# Overview of films that contain arsenic with calculated surface energy, band gap, electron affinity and ionisation energy

The values in this table come from PBEsol calculations in VASP 6.6.1 and cover the surface energy, band gap, electron affinity and ionisation energy of 14 films that contain arsenic.

```
crystal	crystal structure	film	surface energy (J/m²)	band gap (eV)	electron affinity (eV)	ionisation energy (eV)
GaIn2As2N(100)	Imm2	3.8 Å	0.39	1.49	3.9	5.36
Ga2BiAs(11-20)	R3m	4.2 Å	0.37	1.04	3.7	4.78
AlGa3As3P(11-20)	R3m	7.9 Å	0.74	0.99	4.2	5.17
GaAlAs2(010)	Cm	10.1 Å	0.76	0.68	4.5	5.15
Al2Ga3SbAs4(11-20)	R3m	8.2 Å	0.63	0.84	4.2	5.00
In2BAs3(11-20)	P3m1	8.0 Å	0.21	0.64	4.2	4.84
In5SbAs3P(11-20)	R3m	8.7 Å	0.48	0.86	4.0	4.89
AlIn4As3P2(100)	C2	14.0 Å	0.85	0.89	3.5	4.43
In5As4P(100)	I-4	14.3 Å	0.78	0.72	3.7	4.46
Al2AsP(100)	Pmn2_1	3.9 Å	0.71	2.04	3.8	5.86
Ga3AsP2(100)	I-4m2	7.8 Å	0.80	0.98	4.2	5.17
NaLiAsPN4(100)	I-4	12.4 Å	1.76	1.17	3.3	4.52
AlInAsP(100)	Pmn2_1	6.1 Å	0.79	0.62	4.8	5.43
Al3In2As3P2(11-20)	R3m	6.1 Å	0.76	0.45	4.9	5.36
```

Crystals with a larger electron affinity mostly have a smaller band gap. Counter to this tendency, the band gap of AlGa3As3P(11-20) (0.99 eV) is larger than that of In5As4P(100) (0.72 eV), even though the electron affinity of AlGa3As3P(11-20) is larger (4.2 eV vs 3.7 eV).